**Calculated surface energy and net spin moment per atom for films that contain praseodymium**

Calculations with PBE in VASP were carried out for 7 films that contain praseodymium, and the resulting surface energy and net spin moment per atom are collected in the table.

| crystal | crystal structure | film | surface energy (J/m²) | net moment per atom (μB) |
|---|---|---|---|---|
| PrHg2(11-20) | P6/mmm | 5.1 Å | 0.718 | 1.072 |
| Pr2O3(0001) | P-3m1 | 6.0 Å | 0.634 | 0.800 |
| PrSbTe(100) | P4/nmm | 4.4 Å | 0.448 | 0.674 |
| PrClO(100) | P4/nmm | 4.0 Å | 0.254 | 0.667 |
| PrCuO2(11-20) | R-3m | 3.7 Å | 0.578 | 0.500 |
| PrAg2Si2(100) | I4/mmm | 4.2 Å | 1.152 | 0.464 |
| PrH3O3(0001) | P6_3/m | 7.5 Å | 0.507 | 0.286 |

In terms of net spin moment per atom, PrHg2(11-20) comes out on top with 1.072 μB, and PrH3O3(0001) at the bottom with 0.286 μB. No consistent tendency linking net spin moment per atom to surface energy can be made out from these data.